For this table we calculated the density of states near the Fermi level, change in volume per atom and distance to the site's neighbours of 7 point defects in crystals that contain molybdenum, using r2SCAN as implemented in VASP 6.6.1.

```
crystal   crystal structure                      defect  DOS within 0.4 eV of the Fermi level (states/eV per atom)  change in volume (%)  mean distance to neighbours (Å)
CrW2MoC4               Pmm2                      25% Re                                                       0.20                  -0.7                            2.182
TaMoCN                 P3m1                     12.5% B                                                       0.33                   0.6                            2.244
BaMoO3     cubic perovskite                     16.7% N                                                       0.35                  -0.1                            1.925
NbWMo                  P3m1                    11.1% Ag                                                       0.60                   0.4                            2.811
PtMo                   Pmma                      25% Au                                                       0.65                   1.7                            2.803
Nb2W2Mo                  Cm                      25% Zr                                                       0.67                   2.0                            2.847
PtWMo2                 Amm2  Ta-doped, cell of 32 atoms                                                       0.79                   0.5                            2.837
```

At the upper end of the distance to the site's neighbours range is Nb2W2Mo with 25% Zr, with 2.847 Å. At the lower end is BaMoO3 with 16.7% N, with 1.925 Å. There is a general trend in the table for the density of states near the Fermi level to be higher where the distance to the site's neighbours is larger. One exception is CrW2MoC4 with 25% Re. Its distance to the site's neighbours is larger than that of BaMoO3 with 16.7% N (2.182 Å against 1.925 Å), yet its density of states near the Fermi level is lower (0.20 states/eV per atom against 0.35 states/eV per atom). Averaged over the 4 crystals that contain tungsten, the distance to the site's neighbours is 2.669 Å. For the remaining crystals it is 2.324 Å.